# Values of mean nearest-neighbour distance and band gap calculated for crystals of space group R-3m

For 13 crystals of space group R-3m, the mean nearest-neighbour distance and band gap given below were calculated with rev-vdW-DF2 in VASP. The mean atomic mass is not a calculated result but follows directly from the chemical formula.

<table>
<tr><th>crystal</th><th>mean nearest-neighbour distance (Å)</th><th>mean atomic mass (u)</th><th>band gap (eV)</th></tr>
<tr><td>Sn4P3</td><td>2.728</td><td>81.1</td><td>0.00</td></tr>
<tr><td>Bi2TeI</td><td>3.122</td><td>168.1</td><td>0.00</td></tr>
<tr><td>Sb</td><td>3.095</td><td>121.8</td><td>0.00</td></tr>
<tr><td>Ga2GeTe4</td><td>2.815</td><td>103.2</td><td>0.00</td></tr>
<tr><td>Ga2GeS4</td><td>2.479</td><td>48.6</td><td>0.00</td></tr>
<tr><td>Ga2GeSe4</td><td>2.615</td><td>75.4</td><td>0.00</td></tr>
<tr><td>KSbO2</td><td>2.475</td><td>48.2</td><td>0.21</td></tr>
<tr><td>PbBi2Te4</td><td>3.154</td><td>162.2</td><td>0.44</td></tr>
<tr><td>In2S3</td><td>2.595</td><td>65.2</td><td>0.44</td></tr>
<tr><td>KAsO2</td><td>2.345</td><td>36.5</td><td>0.59</td></tr>
<tr><td>KBiO2</td><td>2.526</td><td>70.0</td><td>0.95</td></tr>
<tr><td>BaGeI2F2</td><td>2.892</td><td>83.6</td><td>1.61</td></tr>
<tr><td>BSe</td><td>1.892</td><td>44.9</td><td>1.76</td></tr>
</table>

Ordered by mean nearest-neighbour distance, the crystals fall roughly into the same order of mean atomic mass. PbBi2Te4 is an exception: its mean nearest-neighbour distance is larger than that of Bi2TeI (3.154 Å against 3.122 Å), yet its mean atomic mass is lower (162.2 u against 168.1 u). No crystal in the table exceeds PbBi2Te4 in mean nearest-neighbour distance, at 3.154 Å, and none falls below BSe, at 1.892 Å.